# Density, band gap and lattice parameter c across crystals of space group P-42m that contain oxygen, calculated values

For 6 crystals of space group P-42m that contain oxygen I calculated the density, band gap and lattice parameter c with PBE in SIESTA 5.4.2. The results are in the table that follows.

```
crystal    density (g/cm³)  band gap (eV)   c (Å)
Zr2HfTiO8              6.7          3.318  5.0968
CaMgZn2O4              3.9          1.957  4.6039
MgZn2GeO4              4.5          1.185  4.7211
MgZn2CdO4              5.1          0.900  4.7397
MgZn2SnO4              4.9          0.793  4.7673
MgZn2CuO4              4.8          0.000  4.5457
```

No crystal in the table exceeds Zr2HfTiO8 in lattice parameter c (5.0968 Å), and none falls below MgZn2CuO4 (4.5457 Å). The data show a positive link between lattice parameter c and density, although some crystals may not follow it. I find that CaMgZn2O4 and MgZn2CuO4 break the tendency. CaMgZn2O4 has the larger lattice parameter c (4.6039 Å to 4.5457 Å), while its density, 3.9 g/cm³, is lower than that of MgZn2CuO4, 4.8 g/cm³.